### Table of films that contain carbon with their computed mean nearest-neighbour distance and surface energy

The table below lists 10 films that contain carbon with their mean nearest-neighbour distance and surface energy. All of these values come from PET-MAD-S 1.6 calculations run in UPET.

```
crystal         crystal structure    film  mean nearest-neighbour distance (Å)  surface energy (J/m²)
SrC2(110)                  I4/mmm   5.8 Å                               1.7619                   0.39
AlInTeC(11-20)                R3m   5.8 Å                               2.1517                   0.86
Si4Ge3C(010)                   Cm   5.5 Å                               2.1364                   1.06
TaNbTeC(100)                 Imm2   4.8 Å                               2.2446                   1.13
SiC2(11-20)                 P-3m1   4.4 Å                               1.5619                   2.13
VSiC2(11-20)                 P3m1   4.7 Å                               1.8354                   2.36
WSiC2(11-20)                  R3m   9.3 Å                               1.8832                   2.37
Hf6C5(110)                   C2/m   4.7 Å                               2.1615                   2.95
HfNbC2(11-20)               P-6m2   4.8 Å                               2.1011                   3.59
Hf2TiC3(10-10)              P-3m1  11.1 Å                               2.1466                   4.06
```

If you scan the mean nearest-neighbour distance column, the top value belongs to TaNbTeC(100) with 2.2446 Å and the bottom value to SiC2(11-20) with 1.5619 Å. The mean nearest-neighbour distance and the surface energy seem unrelated for these crystals, at least in any way the table makes clear. AlInTeC(11-20) (2.1517 Å) and Hf2TiC3(10-10) (2.1466 Å) are close in mean nearest-neighbour distance. In surface energy they are clearly apart, at 0.86 J/m² and 4.06 J/m².